Calculated shear modulus, Poisson's ratio and mean nearest-neighbour distance of crystals of four elements

I've put the shear modulus, Poisson's ratio and mean nearest-neighbour distance of 10 crystals of four elements into the table below. The figures come from LDA calculations run in VASP.

```
crystal             shear modulus (GPa)  Poisson's ratio  mean nearest-neighbour distance (Å)
Li2TaSbO6 (R3)                    107.8             0.21                                 1.95
Pb3TeSeS (P3m1)                    31.3             0.27                                 3.01
BaSrHf2O6 (Fm-3m)                 113.1             0.25                                 2.22
YScIn2N4 (P2/m)                   103.6             0.28                                 2.29
Mg2CdHg2S5 (I-4m2)                 17.3             0.38                                 2.47
Al2Ga2InP5 (Imm2)                  46.4             0.27                                 2.37
SrCaTi2O6 (Fm-3m)                 121.3             0.25                                 2.08
Ti2NiPtGe2 (P-4m2)                 77.6             0.31                                 2.45
AlGaSbAs (P3m1)                    35.7             0.27                                 2.49
YSc2AlN4 (P2/m)                   144.9             0.22                                 2.20
```

Of all the crystals here, Mg2CdHg2S5 has the highest Poisson's ratio (0.38) and Li2TaSbO6 the lowest (0.21). On the whole, crystals with a higher shear modulus have a lower Poisson's ratio, though not without exceptions.

Ti2NiPtGe2 goes against this: its shear modulus is higher than that of Pb3TeSeS (77.6 GPa against 31.3 GPa), yet its Poisson's ratio is higher (0.31 against 0.27). The 3 crystals that contain oxygen have a mean Poisson's ratio of 0.24, compared with 0.29 for the rest.